Calculated density, formation energy and mean nearest-neighbour distance for crystals of space group P4/nbm

This table holds calculated density, formation energy and mean nearest-neighbour distance for 8 crystals of space group P4/nbm. The method is PBEsol, and the program is VASP. The mean atomic mass is read off the formula. It is not an output of the calculations.

| crystal | mean atomic mass (u) | density (g/cm³) | formation energy (eV/atom) | mean nearest-neighbour distance (Å) |
|---|---|---|---|---|
| ZrGeO4 | 38.0 | 6.144 | −2.659 | 1.86 |
| VSbO4 | 39.4 | 5.638 | −1.914 | 1.85 |
| LaAl6 | 43.0 | 3.529 | −0.196 | 2.68 |
| LaSi6 | 43.9 | 4.140 | −0.063 | 2.57 |
| SrHf2PbO6 | 74.8 | 9.168 | −3.082 | 2.18 |
| LaGa6 | 79.6 | 6.764 | −0.398 | 2.58 |
| LaIn6 | 118.3 | 7.433 | −0.270 | 2.92 |
| AuBi4 | 206.6 | 11.981 | 0.016 | 3.00 |

Crystals with a higher formation energy mostly have a larger mean nearest-neighbour distance too. VSbO4 and SrHf2PbO6 go against this. VSbO4 has the higher formation energy, −1.914 eV/atom to −3.082 eV/atom, while its mean nearest-neighbour distance of 1.85 Å is smaller than the 2.18 Å of SrHf2PbO6.

LaSi6 against LaIn6 is another exception. LaSi6 has the higher formation energy, −0.063 eV/atom against −0.270 eV/atom, yet its mean nearest-neighbour distance is smaller: 2.57 Å against 2.92 Å. The 3 crystals that contain oxygen have a mean formation energy of −2.552 eV/atom. The others average −0.182 eV/atom. The formation energy ranges from −3.082 eV/atom for SrHf2PbO6 up to 0.016 eV/atom for AuBi4.